Survey of point defects in crystals that contain nickel: distance to the site's neighbours and change in volume per atom

This table gives calculated distance to the site's neighbours and change in volume per atom for 18 point defects in crystals that contain nickel. The method is SevenNet-l3i5, and the program is SevenNet.

| crystal | crystal structure | defect | mean distance to neighbours (Å) | change in volume (%) |
|---|---|---|---|---|
| Ni4CuAuSn2 | R-3m | Al-doped, cell of 32 atoms | 2.929 | 2.1 |
| NiRuSiGe | P2_1 | 12.5% Au | 2.827 | 2.3 |
| Al6Ni2IrRu3 | P4mm | Zn-doped, cell of 24 atoms | 2.659 | 1.2 |
| MnNi6Pt | Fm-3m | Mg-doped, cell of 32 atoms | 2.612 | 0.7 |
| VNi2 | Immm | 20% Nb, −0.5% biaxial strain in the (100) plane | 2.596 | 3.3 |
| TiCo2NiSi2 | Pmc2_1 | 12.5% Al | 2.584 | 0.9 |
| Al2Ni12BiSb | Fmm2 | Zn-doped, cell of 32 atoms | 2.579 | 0.0 |
| Fe6Co3Ni2Pd | Cmmm | 16.7% Ru | 2.543 | 0.7 |
| TiAlNi2 | Heusler | Fe-doped, cell of 32 atoms | 2.539 | -0.2 |
| Co3NiB2 | Cmmm | Fe-doped, cell of 36 atoms | 2.482 | 0.1 |
| NiPdGe | P4/nmm | 25% Co | 2.468 | 0.0 |
| CoNi3Si2Ge2 | Pm | 25% Ga | 2.452 | 0.3 |
| Ni7Si4 | P-6m2 | Pt-doped, cell of 33 atoms | 2.340 | 1.9 |
| Fe2CoNiB4 | Pm | 12.5% Ga | 2.267 | 1.7 |
| NiF2 | P4_2/mnm | Au-doped, cell of 24 atoms | 2.261 | 4.6 |
| TiNiO3 | R-3 | 25% Fe | 2.139 | 0.9 |
| YNi2B2C | I4/mmm | 25% Mn | 2.118 | 0.6 |
| NiN2O6 | Pa-3 | Si-doped, cell of 36 atoms | 1.575 | 4.5 |

The largest distance to the site's neighbours belongs to Al-doped Ni4CuAuSn2 (2.929 Å), the smallest distance to the site's neighbours to Si-doped NiN2O6 (1.575 Å). The change in volume per atom does not follow the distance to the site's neighbours in any clear way within this set. Nearly the same distance to the site's neighbours does not mean the same change in volume per atom, as Fe2CoNiB4 with 12.5% Ga (2.267 Å, 1.7 %) and Au-doped NiF2 (2.261 Å, 4.6 %) show.